## Computed ionisation energy and surface energy for films with (110) faces

The following table gives the ionisation energy and surface energy of 14 films with (110) faces, as calculated with PBEsol in the unnamed plane-wave code.

```
crystal        crystal structure    film  ionisation energy (eV)  surface energy (J/m²)
LiCl(110)              rock salt  19.7 Å                   6.675                   0.37
LiGe2N3(110)              Cmc2_1  14.3 Å                   5.764                   1.45
MgVO3(110)                  Cmcm   9.3 Å                   3.897                   1.19
Ca2Ge3O8(110)               C2/m   5.1 Å                   7.059                   0.88
BeSnP2(110)                I-42d   3.8 Å                   5.449                   0.83
HfNiGe(110)         half-Heusler   8.2 Å                   4.101                   2.42
PbS(110)               rock salt  18.8 Å                   4.257                   0.48
ThSiO4(110)             I4_1/amd  12.6 Å                   7.080                   1.16
Ga2AsP(110)                I-42d  17.7 Å                   5.083                   0.81
PtSnTe4(110)                Imma  11.4 Å                   4.857                   0.33
AlWO4(110)                  C2/m   9.7 Å                   5.398                   1.55
CdSe(110)              rock salt   4.0 Å                   5.165                   0.40
CuBSe2(110)                I-42d   5.6 Å                   5.452                   0.35
ScAlN2(110)               P4/mmm  15.0 Å                   3.672                   1.14
```

Of the crystals in the table, ThSiO4(110) had the highest ionisation energy, at 7.080 eV, and ScAlN2(110) the lowest, at 3.672 eV. The values in the table gave no indication that the ionisation energy depended on the surface energy in a systematic way. With values of surface energy of 1.16 J/m² and 1.14 J/m², ThSiO4(110) and ScAlN2(110) were almost alike in this respect, yet their ionisation energy was clearly different: 7.080 eV for ThSiO4(110) and 3.672 eV for ScAlN2(110).